The following table covers 10 crystals of space group P6/mmm that contain nitrogen and gives their density and volume per atom as calculated with PBE in VASP 6.6.1. We take the mean atomic mass from the formula. It is not a calculation result.

```
crystal,density (g/cm³),mean atomic mass (u),volume per atom (Å³)
La5N,7.33,118.1,26.8
Si5N,2.80,25.7,15.2
Ni3N2,5.07,40.8,13.4
Nb2SiN,5.49,57.0,17.2
MgSi4N,1.58,25.1,26.3
CaGe4N,5.05,57.4,18.9
Mg3Sn2N2,3.33,48.3,24.1
TlPdN,10.22,108.3,17.6
Na3N2,1.61,19.4,20.0
NbAl2N3,5.04,31.5,10.4
```

At 26.8 Å³, the volume per atom of La5N is the largest in the set. NbAl2N3 has the smallest, 10.4 Å³. These results do not tie the volume per atom to the mean atomic mass in any consistent way.